**Crystals that contain chlorine: mean nearest-neighbour distance and density**

The table lists the mean nearest-neighbour distance and density of 9 crystals that contain chlorine, calculated with PET-MAD-S 1.6 in UPET. Mean atomic mass: from the formula, not computed.

| crystal | structure | mean nearest-neighbour distance (Å) | density (g/cm³) | mean atomic mass (u) |
|---|---|---|---|---|
| Li4BrCl3 | P4/mmm | 2.870 | 2.42 | 27 |
| NaAgCl2 | P-3m1 | 2.790 | 3.85 | 50 |
| CsKInAgCl6 | F-43m | 2.778 | 3.54 | 61 |
| Rb2CuSbCl6 | Fm-3m | 2.739 | 3.46 | 57 |
| LaTaP2Cl2 | R-3m | 2.618 | 5.36 | 75 |
| Ba2Zr6BCl17 | I4/m | 2.558 | 3.51 | 55 |
| Na8Tl2Br2ClF7 | Pm | 2.428 | 4.26 | 46 |
| Na3ClF2 | C2/c | 2.323 | 2.52 | 24 |
| PdPtCl8 | Imm2 | 2.305 | 4.27 | 59 |

The highest density belongs to LaTaP2Cl2, at 5.36 g/cm³. The lowest density belongs to Li4BrCl3, at 2.42 g/cm³. A higher density mostly goes with a higher mean atomic mass in this table. Na8Tl2Br2ClF7 runs against this: its density is higher than that of Rb2CuSbCl6 (4.26 g/cm³ against 3.46 g/cm³), yet its mean atomic mass is lower (46 u against 57 u). Rb2CuSbCl6 has heavier atoms than Na8Tl2Br2ClF7 and is still less dense. Its volume per atom is 27.27 Å³, that of Na8Tl2Br2ClF7 17.95 Å³, and this settles it.